With PBEsol in the unnamed code, we calculate the formation energy and density of states near the Fermi level of 14 crystals that contain aluminium and list them below. The mean atomic mass does not come from the calculations. It follows from the formula.

```
crystal,formation energy (eV/atom),mean atomic mass (u),DOS within 0.2 eV of the Fermi level (states/eV per atom)
Al4PN3 (P3m1),-1.01,22.6,0.08
TiAl4Co (Amm2),-0.35,35.8,0.58
AlNiCu (Imma),-0.23,49.7,0.50
AlCoCu (Imma),-0.09,49.8,0.61
AlAs (NiAs type),-0.27,51.0,0.21
AlAs (Cmcm),-0.24,51.0,0.41
Al3Cu2Rh (P4/mmm),-0.50,51.8,0.35
HfNbAlN3 (P3m1),-1.38,56.7,0.18
Al2SbAs (P4/mmm),-0.04,62.7,0.52
Al6NiCuPt2 (P3m1),-0.72,67.4,0.20
AlCuPd2 (I4/mmm),-0.65,75.8,0.24
AlCuIr (Imma),-0.18,94.2,0.55
AlInIr6 (P4/mmm),-0.08,161.9,1.03
AlInAu6 (P4/mmm),-0.17,165.5,0.32
```

The density of states near the Fermi level ranges from 0.08 states/eV per atom for Al4PN3 to 1.03 states/eV per atom for AlInIr6. On the whole, the crystals with the higher formation energy also have the higher density of states near the Fermi level. Compare AlInAu6 and TiAl4Co. The formation energy of AlInAu6 is higher, -0.17 eV/atom against -0.35 eV/atom, but its density of states near the Fermi level is lower: 0.32 states/eV per atom against 0.58 states/eV per atom.